Here are the Young's modulus and minimum optical phonon frequency I calculated for 17 crystals that contain antimony, using PBE as implemented in VASP 6.6.1.

```json
[
  {"crystal": "K3Sb", "structure": "P6_3/mmc", "Young's modulus (GPa)": 15.9, "min. optical phonon at Γ (cm⁻¹)": 36.26},
  {"crystal": "Li2AgSb", "structure": "Cmcm", "Young's modulus (GPa)": 47.6, "min. optical phonon at Γ (cm⁻¹)": 29.24},
  {"crystal": "AlGaBiSb", "structure": "Pmm2", "Young's modulus (GPa)": 59.6, "min. optical phonon at Γ (cm⁻¹)": 45.14},
  {"crystal": "Al3GaIn2Sb6", "structure": "P3m1", "Young's modulus (GPa)": 60.7, "min. optical phonon at Γ (cm⁻¹)": 26.43},
  {"crystal": "In4SbAsP2", "structure": "Amm2", "Young's modulus (GPa)": 64.4, "min. optical phonon at Γ (cm⁻¹)": 33.91},
  {"crystal": "Ca4BiSbO", "structure": "I4mm", "Young's modulus (GPa)": 71.8, "min. optical phonon at Γ (cm⁻¹)": 66.11},
  {"crystal": "Al2Ga2SbAs3", "structure": "R3m", "Young's modulus (GPa)": 74.9, "min. optical phonon at Γ (cm⁻¹)": 44.74},
  {"crystal": "AlGa2Sb2As", "structure": "Imm2", "Young's modulus (GPa)": 77.9, "min. optical phonon at Γ (cm⁻¹)": 51.59},
  {"crystal": "Al3Sb2As", "structure": "P-4m2", "Young's modulus (GPa)": 79.6, "min. optical phonon at Γ (cm⁻¹)": 48.27},
  {"crystal": "AlGaSbP", "structure": "I2_12_12_1", "Young's modulus (GPa)": 91.1, "min. optical phonon at Γ (cm⁻¹)": 78.20},
  {"crystal": "Al5SbAs3P", "structure": "R3m", "Young's modulus (GPa)": 95.5, "min. optical phonon at Γ (cm⁻¹)": 44.56},
  {"crystal": "AlGa3SbP3", "structure": "Amm2", "Young's modulus (GPa)": 102.7, "min. optical phonon at Γ (cm⁻¹)": 56.66},
  {"crystal": "AlBSbAs", "structure": "Pmm2", "Young's modulus (GPa)": 118.5, "min. optical phonon at Γ (cm⁻¹)": 76.23},
  {"crystal": "ScPdSb", "structure": "half-Heusler", "Young's modulus (GPa)": 119.1, "min. optical phonon at Γ (cm⁻¹)": 162.89},
  {"crystal": "GaBSbAs", "structure": "Pmm2", "Young's modulus (GPa)": 119.1, "min. optical phonon at Γ (cm⁻¹)": 69.69},
  {"crystal": "AlB3SbP3", "structure": "Amm2", "Young's modulus (GPa)": 146.1, "min. optical phonon at Γ (cm⁻¹)": 69.07},
  {"crystal": "B4Sb2AsP", "structure": "P-42m", "Young's modulus (GPa)": 241.2, "min. optical phonon at Γ (cm⁻¹)": 134.92}
]
```

The Young's modulus follows the minimum optical phonon frequency fairly well, in the sense that crystals whose minimum optical phonon frequency is higher mostly have a higher Young's modulus too. An example that does not follow the pattern is Ca4BiSbO, whose minimum optical phonon frequency of 66.11 cm⁻¹ exceeds the 44.56 cm⁻¹ of Al5SbAs3P, while the Young's modulus of Ca4BiSbO (71.8 GPa) is lower than that of Al5SbAs3P (95.5 GPa). The highest Young's modulus belongs to B4Sb2AsP and the lowest Young's modulus belongs to K3Sb, with values of 241.2 GPa and 15.9 GPa.

Whether all of these crystals can be made is not something these calculations can tell, and some of them exist only on paper so far.